The effective electron mass and minimum direct gap of crystals of three elements

Listed below are the effective electron mass and minimum direct gap of 17 crystals of three elements, each of them calculated at the PBE level with GPAW.

| crystal | structure | electron mass (mₑ) | minimum direct gap (eV) |
|---|---|---|---|
| Ge3Sn3N8 | R3 | 0.1 | 0.49 |
| Cu2HgI4 | I-42m | 0.2 | 0.61 |
| Cd2PbSe3 | I-4m2 | 0.3 | 0.95 |
| MgZn5O6 | Cm | 0.2 | 1.08 |
| Mg3Cd5Te8 | Pm | 0.1 | 1.13 |
| CdHg5S6 | C2 | 0.5 | 1.30 |
| Ba4Se3O | Pm-3m | 0.4 | 1.36 |
| Tl6TeO6 | R-3 | 0.5 | 1.58 |
| Si5GeN8 | R-3m | 0.3 | 2.37 |
| MnCO3 | R-3c | 1.6 | 2.44 |
| ScAgF4 | R-3m | 0.7 | 2.57 |
| AlGaO3 | R3m | 0.3 | 2.70 |
| SnSiO4 | P6_3mc | 0.5 | 2.79 |
| CsPbF3 | cubic perovskite | 0.4 | 2.87 |
| ZrMo2O8 | C2/c | 1.6 | 2.94 |
| NaYS2 | R-3m | 0.6 | 3.12 |
| Cs4PbCl6 | R-3c | 1.2 | 4.26 |

On the whole, crystals with a larger minimum direct gap also tend to have a larger effective electron mass, although the tendency is not without exceptions. AlGaO3 runs against this tendency: its minimum direct gap of 2.70 eV is larger than that of CdHg5S6 (1.30 eV), yet its effective electron mass, 0.3 mₑ, is smaller than the 0.5 mₑ found for CdHg5S6.

Another case runs against the trend. Although the minimum direct gap of CsPbF3 is larger than that of MnCO3 (2.87 eV versus 2.44 eV), the effective electron mass of CsPbF3 is smaller, at 0.4 mₑ compared with 1.6 mₑ. Within this set, Cs4PbCl6 has the largest minimum direct gap, at 4.26 eV, whereas Ge3Sn3N8 has the smallest minimum direct gap, at 0.49 eV.